### Change in volume per atom, distance to the site's neighbours and maximum gap near the Fermi level of point defects in crystals that contain aluminium

Listed here are 16 point defects in crystals that contain aluminium with their change in volume per atom, distance to the site's neighbours and maximum gap near the Fermi level, calculated with PBE in VASP 6.6.1.

```
crystal    crystal structure                      defect  change in volume (%)  mean distance to neighbours (Å)  max. gap near the Fermi level (eV)
AlGa2N3                   Cm                     8.33% S                  6.54                            2.296                                1.93
Al5GaAs6                  Cm                    6.67% Pb                  2.35                            2.777                                0.49
AlGa3P4                P-4m2  Sb-doped, cell of 32 atoms                  2.32                            2.580                                1.26
AlAgS2                 I-42d  Cd-doped, cell of 32 atoms                  1.89                            2.527                                1.71
AlN              zinc blende  In-doped, cell of 54 atoms                  1.61                            2.109                                3.21
AlAs                wurtzite  Sn-doped, cell of 36 atoms                  1.59                            2.630                                1.14
Al2Ga3Sb5                 Cm                    16.7% Mg                  1.20                            2.787                                0.38
GaAl3N4                   Pm   O-doped, cell of 32 atoms                  1.05                            2.025                                2.34
InAlN2                Pna2_1                     6.25% O                  0.90                            1.909                                1.32
GaAlSb2                P-4m2                    12.5% Cd                  0.84                            2.799                                0.28
AlGaIn2O6              P-6m2  Cd-doped, cell of 30 atoms                  0.76                            2.302                                1.53
Al3AsP2                 C222                    12.5% Se                  0.65                            2.550                                1.23
AlP              zinc blende  Se-doped, cell of 54 atoms                  0.17                            2.539                                1.63
ScAlN2                  P3m1                    11.1% Si                 -0.23                            1.825                                2.78
LaYAl2O6                 R32  Sc-doped, cell of 40 atoms                 -0.55                            2.143                                3.82
Y3Sc2AlN6               P2/m   O-doped, cell of 24 atoms                 -0.58                            2.393                                0.32
```

Sc-doped LaYAl2O6 has the largest maximum gap near the Fermi level, at 3.82 eV, and GaAlSb2 with 12.5% Cd the smallest, at 0.28 eV. Where the maximum gap near the Fermi level is larger, the distance to the site's neighbours is usually smaller. Compare AlGa2N3 with 8.33% S and InAlN2 with 6.25% O. The maximum gap near the Fermi level is 1.93 eV for AlGa2N3 with 8.33% S and 1.32 eV for InAlN2 with 6.25% O. The distance to the site's neighbours of AlGa2N3 with 8.33% S, 2.296 Å, is nevertheless larger than that of InAlN2 with 6.25% O, 1.909 Å.